Change in volume per atom and maximum gap near the Fermi level of gallium-doped crystals, calculated values

For 8 gallium-doped crystals, the change in volume per atom and maximum gap near the Fermi level given below were calculated at the PBEsol level using VASP 6.6.1.

| crystal | crystal structure | defect | change in volume (%) | max. gap near the Fermi level (eV) |
|---|---|---|---|---|
| Cs2InAgCl6 | Fm-3m | Ga-doped, cell of 40 atoms | -1.49 | 0.69 |
| ScAl2InO6 | R3 | Ga-doped, cell of 40 atoms | 1.15 | 3.38 |
| MgZn2O3 | R3 | Ga-doped, cell of 24 atoms | 1.12 | 1.18 |
| ZrSiC2 | P6_3mc | Ga-doped, cell of 32 atoms | 1.08 | 0.84 |
| MgZnO2 | P-6m2 | Ga-doped, cell of 32 atoms | 1.19 | 1.05 |
| ZnO | zinc blende | Ga-doped, cell of 32 atoms | 0.65 | 0.51 |
| In2O3 | Ia-3 | Ga-doped, cell of 40 atoms | -1.60 | 1.04 |
| Pb3O4 | P4_2/mbc | Ga-doped, cell of 28 atoms | -4.57 | 1.19 |

Among the crystals listed, Ga-doped ScAl2InO6 has the largest maximum gap near the Fermi level (3.38 eV) and Ga-doped ZnO the smallest (0.51 eV). No clear relation between maximum gap near the Fermi level and change in volume per atom is evident in this table.